For 10 crystals that contain lead, the density and mean nearest-neighbour distance were calculated in MACE with MACE-MPA-0. The results are tabulated here. Mean atomic mass is taken from the formula, not from the calculations.

```
crystal,density (g/cm³),mean atomic mass (u),mean nearest-neighbour distance (Å)
BaSr2PbO (P4/mmm),5.90,107,2.863
Zn2PbSbP (P4mm),6.29,98,2.702
Ti2GePbO6 (P4/mmm),6.42,47,2.117
SrTi2PbO6 (P4/mmm),6.51,49,2.137
BaCu4Pb3Te8 (I4mm),6.87,127,2.782
ZnPbSe2 (P4/mmm),7.14,108,2.923
GePb (wurtzite),7.28,140,2.737
BaSr2Pb3O9 (P-3m1),7.45,72,2.297
Pb4As2O (I4/mmm),8.92,142,2.693
Pb2O3 (P2_1/c),9.36,92,2.217
```

Range of the mean nearest-neighbour distance: from 2.117 Å for Ti2GePbO6 to 2.923 Å for ZnPbSe2. A larger mean nearest-neighbour distance mostly goes with a higher mean atomic mass in this table. BaSr2PbO runs against this: its mean nearest-neighbour distance is larger than that of Pb4As2O (2.863 Å against 2.693 Å), yet its mean atomic mass is lower (107 u against 142 u). Zn2PbSbP and Pb4As2O have nearly the same mean nearest-neighbour distance (2.702 Å and 2.693 Å) but clearly different mean atomic mass (98 u and 142 u).